## Table of density and volume per atom for crystals of space group P6/mmm

The density and volume per atom given here for 13 crystals of space group P6/mmm are results of PBE calculations carried out with VASP 6.6.1. The mean atomic mass is not a calculated result but follows from the formula.

| crystal | density (g/cm³) | volume per atom (Å³) | mean atomic mass (u) |
|---|---|---|---|
| Li2O | 1.17 | 14.12 | 10.0 |
| Li3ZrN | 2.94 | 14.23 | 25.2 |
| B3As4 | 3.24 | 24.29 | 47.4 |
| AlIn2Sb2As | 3.83 | 41.56 | 95.8 |
| ZrGa2S2 | 4.91 | 19.96 | 59.0 |
| TiCuF4 | 4.94 | 10.50 | 31.2 |
| Li4TaO | 5.72 | 10.88 | 37.5 |
| WSi5 | 5.98 | 15.00 | 54.0 |
| CaLu2Pd3C3 | 6.12 | 22.49 | 82.8 |
| Ru2C | 9.42 | 12.58 | 71.4 |
| Hf4Cl | 9.78 | 25.46 | 149.9 |
| Pb2O | 10.05 | 23.70 | 143.5 |
| BeRe2O3 | 11.08 | 10.73 | 71.6 |

A density of 11.08 g/cm³ is calculated for BeRe2O3, the highest value in the table. The lowest, 1.17 g/cm³, belongs to Li2O. Crystals with a higher mean atomic mass tend to have a higher density as well. AlIn2Sb2As does not follow this tendency. Compared with WSi5, it has the higher mean atomic mass (95.8 u against 54.0 u), but the lower density (3.83 g/cm³ against 5.98 g/cm³). The atoms of AlIn2Sb2As occupy more volume than those of WSi5 (41.56 Å³ against 15.00 Å³). This is why AlIn2Sb2As is the less dense crystal, even though its atoms are heavier. The mean density is 3.28 g/cm³ for the 3 crystals that contain lithium and 6.94 g/cm³ for all others in the table.